Crystals of space group P-6m2: minimum optical phonon frequency and Poisson's ratio

This table holds calculated minimum optical phonon frequency and Poisson's ratio for 11 crystals of space group P-6m2. The method is PET-OMAD-S, and the program is UPET 0.3.1.

```json
[
  {"crystal": "Al3Ni", "min. optical phonon at Γ (cm⁻¹)": 111, "Poisson's ratio": 0.350},
  {"crystal": "GaIr2Sn", "min. optical phonon at Γ (cm⁻¹)": 114, "Poisson's ratio": 0.391},
  {"crystal": "HfNbC2", "min. optical phonon at Γ (cm⁻¹)": 123, "Poisson's ratio": 0.367},
  {"crystal": "Zr3WN4", "min. optical phonon at Γ (cm⁻¹)": 88, "Poisson's ratio": 0.270},
  {"crystal": "NbAlC2", "min. optical phonon at Γ (cm⁻¹)": 202, "Poisson's ratio": 0.302},
  {"crystal": "Cu2BiSb", "min. optical phonon at Γ (cm⁻¹)": 79, "Poisson's ratio": 0.326},
  {"crystal": "Ta6AlSnC4", "min. optical phonon at Γ (cm⁻¹)": 39, "Poisson's ratio": 0.306},
  {"crystal": "TiNbIr6", "min. optical phonon at Γ (cm⁻¹)": 110, "Poisson's ratio": 0.278},
  {"crystal": "GaIr2Pb", "min. optical phonon at Γ (cm⁻¹)": 102, "Poisson's ratio": 0.398},
  {"crystal": "Ti2NCl", "min. optical phonon at Γ (cm⁻¹)": 213, "Poisson's ratio": 0.194},
  {"crystal": "TiNb4AlC2", "min. optical phonon at Γ (cm⁻¹)": 60, "Poisson's ratio": 0.287}
]
```

Sorting by Poisson's ratio does not bring the minimum optical phonon frequency into any clear order.